Net spin moments per atom of crystals of three elements

I ran 16 crystals of three elements through SIESTA at the PW91 level. The table gives their net spin moments per atom. The structures were relaxed first, with PBE. These calculations used them as they were. The mean atomic mass follows from the formula alone. The calculations don't give it.

```
crystal             mean atomic mass (u)  net moment per atom (μB)
MnFePd (I4mm)                         72                      0.00
NaMnO2 (C2/m)                         27                      0.00
GaCuO2 (P3m1)                         41                      0.00
V6NiSi (Pm-3)                         49                      0.00
TaVSe5 (I4mm)                         90                      0.13
VWO4 (Cmmm)                           50                      0.35
MnWF6 (R-3)                           44                      0.38
TaFe6Si6 (P6/mmm)                     53                      0.59
Mn2ZnS4 (spinel)                      43                      0.61
ZrFe6Si6 (P6/mmm)                     46                      0.61
TiFe6Si6 (P6/mmm)                     42                      0.62
Mn2CdS4 (spinel)                      50                      1.14
Mn2AlGa (Pmmm)                        52                      1.25
YMn2O4 (C2/c)                         38                      1.29
Fe5Pd3Rh2 (P4/mmm)                    80                      1.73
Fe3Co2Ni (Cmmm)                       57                      2.12
```

The 3 crystals that contain vanadium have a mean net spin moment per atom of 0.16 μB. The others average 0.80 μB. There is no clear trend between mean atomic mass and net spin moment per atom in these crystals.